**A data brief on crystals of four elements: densities of states near the Fermi level**

For 11 crystals of four elements, the densities of states near the Fermi level were calculated with PBEsol, using GPAW, and are listed in the table. The crystal structures had been relaxed with PBE before these calculations. The mean atomic mass in the table follows from the chemical formula alone.

| crystal | structure | DOS within 0.2 eV of the Fermi level (states/eV per atom) | mean atomic mass (u) |
|---|---|---|---|
| SrZnPdGe2 | I-4m2 | 1.2 | 80.9 |
| Cs3NbAl2B3 | P-62m | 1.0 | 64.2 |
| TaCo3Ni3Mo | Pm | 0.7 | 78.7 |
| NiCuAuSn | Pmn2_1 | 0.5 | 109.5 |
| TiCoPt2Si4 | Pm | 0.4 | 76.2 |
| Cd2AgAuBi2 | R3m | 0.4 | 157.9 |
| Ag2GePbS4 | C2/m | 0.3 | 78.0 |
| CoPt3Si3Ge | Pm | 0.3 | 100.1 |
| CaLi4CdSn2 | R-3m | 0.3 | 52.2 |
| MoSnO4F2 | Pmmm | 0.2 | 39.6 |
| K2HgSnI6 | P4/mmm | 0.1 | 115.9 |

Of all entries, K2HgSnI6 shows the lowest density of states near the Fermi level, 0.1 states/eV per atom, while SrZnPdGe2 shows the highest, 1.2 states/eV per atom. No clear trend links the density of states near the Fermi level to the mean atomic mass in the data shown.